**Computed band gap and effective hole mass of crystals of space group Pmn2_1**

For 6 crystals of space group Pmn2_1 I calculated the band gap and effective hole mass with PBEsol, running the calculations in GPAW 26.7.0. The results are in the table that follows. Before these calculations, I relaxed the crystal structures with PBE. The column for mean atomic mass needs no calculation. It follows from the formula of each crystal.

| crystal | band gap (eV) | mean atomic mass (u) | hole mass (mₑ) |
|---|---|---|---|
| MnCdS2 | 0.31 | 58 | 0.2 |
| In2SeS | 1.18 | 85 | 0.6 |
| InHO2 | 1.68 | 37 | 1.0 |
| GePbCl4 | 2.72 | 70 | 2.3 |
| Li3PO4 | 5.80 | 14 | 3.2 |
| CaSO4 | 5.59 | 23 | 3.6 |

I find the largest effective hole mass for CaSO4, 3.6 mₑ, and the smallest for MnCdS2, 0.2 mₑ. On the whole, the band gap is larger where the effective hole mass is larger, though not in every case. Compare CaSO4 with Li3PO4. Although CaSO4 has the larger effective hole mass, 3.6 mₑ against 3.2 mₑ, its band gap of 5.59 eV is smaller than that of Li3PO4, 5.80 eV. If I take the 3 crystals that contain oxygen, their effective hole masses average 2.6 mₑ. For the rest of the table the average is 1.0 mₑ.